Crystals of space group Cm that contain cobalt: calculated lattice parameter a and density

The table below lists the lattice parameter a and density of 7 crystals of space group Cm that contain cobalt, all of which were calculated with r2SCAN in GPAW.

| crystal | a (Å) | density (g/cm³) |
|---|---|---|
| TiAl4Co2 | 9.149 | 4.867 |
| CoNi2PdSi8 | 12.814 | 5.174 |
| Co2NiRuSi8 | 12.758 | 5.236 |
| CoNiPdRuSi8 | 13.222 | 5.406 |
| Al2Co4Si3Ge | 11.492 | 5.981 |
| Co3RuSi2Ge2 | 11.480 | 7.678 |
| CoNi4Pt2RuSi8 | 10.552 | 8.041 |

The calculated lattice parameter a reaches its largest value for CoNiPdRuSi8, namely 13.222 Å, and its smallest for TiAl4Co2, namely 9.149 Å. Comparing the density with the lattice parameter a, we find no consistent pattern in these data.